Listed below are the lattice parameter a, band gap and density of states near the Fermi level of 8 crystals with the rock-salt structure, each of them calculated at the PBE+D4 level with CP2K 2026.2.

```
crystal   a (Å)  band gap (eV)  DOS within 0.2 eV of the Fermi level (states/eV per atom)
SiC      4.0119            0.0                                                      0.130
LaS      5.8390            0.0                                                      0.481
CdTe     6.0585            0.0                                                      0.430
GaP      5.0988            0.0                                                      0.526
AuSe     5.4314            0.0                                                      0.463
GaS      5.1974            0.0                                                      0.412
LaSb     6.4850            0.0                                                      0.153
LaBi     6.5961            0.0                                                      0.157
```

In this table, the density of states near the Fermi level and the lattice parameter a do not appear to be related in any clear way.